Computed lattice parameter c and minimum optical phonon frequency of crystals of the NiAs type

The table below lists the lattice parameter c and minimum optical phonon frequency of 11 crystals of the NiAs type. All values were calculated with PBE in VASP 6.6.1.

| crystal | c (Å) | min. optical phonon at Γ (cm⁻¹) |
|---|---|---|
| FeTe | 5.0706 | 112.8 |
| GaN | 5.1011 | -42.9 |
| NiSb | 5.1670 | 123.2 |
| BeS | 5.2462 | -217.5 |
| NiBi | 5.2611 | 90.1 |
| PdBi | 5.7408 | 84.7 |
| WC | 5.7583 | 159.8 |
| TiGe | 6.4691 | 153.3 |
| MgTe | 6.8748 | 90.1 |
| TaGe | 8.2628 | 95.7 |
| KI | 8.6863 | 44.4 |

The highest minimum optical phonon frequency in the table belongs to WC (159.8 cm⁻¹). The lowest minimum optical phonon frequency belongs to BeS (-217.5 cm⁻¹). No clear connection between the minimum optical phonon frequency and the lattice parameter c can be seen in these data. When checking the phonon frequencies below, look first for negative entries. Each of them marks an imaginary frequency, which means the structure is not stable in the form listed.